### Point defects in crystals that contain gallium compared by maximum gap near the Fermi level and maximum shift of a host atom

Using r2SCAN in VASP, maximum gap near the Fermi level and maximum shift of a host atom were calculated for 8 point defects in crystals that contain gallium, and the table gives the results.

```
crystal   crystal structure                                             defect  max. gap near the Fermi level (eV)  max. shift of a host atom (Å)
AlGaAsP                 R3m                       As vacancy, cell of 27 atoms                               1.032                          0.314
GaCuS2                I-42d                  Ga interstitial, cell of 33 atoms                               0.838                          0.804
GaAs            zinc blende                  Cu interstitial, cell of 33 atoms                               0.771                          0.066
GaIn2P3                Imm2                In-on-Ga antisite, cell of 30 atoms                               1.332                          0.154
InGaZnO4                R3m                   S interstitial, cell of 29 atoms                               1.256                          1.334
Ga5InAs6               P3m1  In-on-Ga antisite (site 3 of 5), cell of 36 atoms                               0.492                          0.142
Al2GaSb3               P3m1         Al vacancy (site 2 of 2), cell of 23 atoms                               0.512                          0.233
Ga3InSb4              P-43m                  In interstitial, cell of 33 atoms                               0.267                          2.652
```

Comparing the maximum gap near the Fermi level with the maximum shift of a host atom row by row gives no clear pattern. The maximum gap near the Fermi level is largest for the In-on-Ga antisite in GaIn2P3 (1.332 eV) and smallest for the In interstitial in Ga3InSb4 (0.267 eV).